Calculated values (r2SCAN+SOC, the unnamed code) of the mean nearest-neighbour distance, minimum direct gap and formation energy are tabulated for 14 crystals of space group P3m1. The mean atomic mass is not a calculated result. It follows from the formula.

| crystal | mean nearest-neighbour distance (Å) | mean atomic mass (u) | minimum direct gap (eV) | formation energy (eV/atom) |
|---|---|---|---|---|
| GaAlN2 | 1.906 | 31.18 | 3.39 | -1.14 |
| Sc3Ga5N8 | 1.975 | 37.22 | 2.48 | -1.05 |
| Zn4SeS3 | 2.347 | 54.58 | 2.10 | -0.95 |
| Cd4SeS3 | 2.559 | 78.10 | 1.17 | -0.80 |
| ScGa2BN4 | 1.817 | 31.41 | 2.92 | -0.74 |
| Al2InAs2P | 2.439 | 58.27 | 1.90 | -0.56 |
| BeCdHgSe3 | 2.437 | 93.15 | 0.55 | -0.55 |
| GaAlAs2 | 2.454 | 61.64 | 1.10 | -0.54 |
| MgPb5Te3Se3 | 2.884 | 140.00 | 0.98 | -0.48 |
| Ga3InN4 | 1.962 | 47.50 | 1.07 | -0.45 |
| ScIn2BN4 | 1.919 | 42.68 | 0.95 | -0.39 |
| MgZrSeC | 2.207 | 51.63 | 1.37 | -0.37 |
| Ga5In3N8 | 1.975 | 50.32 | 0.74 | -0.37 |
| Si5SnC6 | 1.898 | 27.60 | 2.95 | -0.07 |

Of all entries, the mean nearest-neighbour distance is largest for MgPb5Te3Se3, at 2.884 Å, and smallest for ScGa2BN4, at 1.817 Å. The mean nearest-neighbour distance and the mean atomic mass tend to increase together. Against the tendency, the mean atomic mass of GaAlAs2 is lower than that of BeCdHgSe3 (61.64 u against 93.15 u), although GaAlAs2 has the larger mean nearest-neighbour distance (2.454 Å against 2.437 Å).